### Fermi velocity and density of states near the Fermi level across crystals of four elements

Here we have 12 crystals of four elements, and for each one the table lists the Fermi velocity and density of states near the Fermi level, all calculated with AM05 in VASP. Just so it's clear where the structures come from, they had been relaxed with r2SCAN beforehand, not with the method used for these values.

```
crystal         mean Fermi velocity (×10⁵ m/s)  DOS within 0.2 eV of the Fermi level (states/eV per atom)
LaLuBiAs (R3m)                             5.6                                                        0.2
HfTiCN (R3m)                               6.5                                                        0.3
AlGaBiN (Pmm2)                             7.3                                                        0.3
TiMoCN (R3m)                               5.2                                                        0.4
YNbCoAu (Amm2)                             3.4                                                        0.5
TiTaSiC (R3m)                              4.4                                                        0.6
TiWSiC (R3m)                               3.7                                                        0.7
HfVSiC (R3m)                               2.7                                                        0.8
ZrVSiC (R3m)                               2.6                                                        0.8
TiMoSiC (R3m)                              3.4                                                        0.8
BaGeCO (P3m1)                              2.3                                                        0.9
TiCrSiC (R3m)                              2.3                                                        1.0
```

Most of the time, the crystal with the higher density of states near the Fermi level is the one with the lower Fermi velocity. Take AlGaBiN and LaLuBiAs, though. The density of states near the Fermi level of AlGaBiN is higher, 0.3 states/eV per atom to 0.2 states/eV per atom, but its Fermi velocity, at 7.3 ×10⁵ m/s, is higher than the 5.6 ×10⁵ m/s of LaLuBiAs. Averaging the density of states near the Fermi level over the 9 crystals that contain carbon gives 0.7 states/eV per atom. Over the others it gives 0.3 states/eV per atom.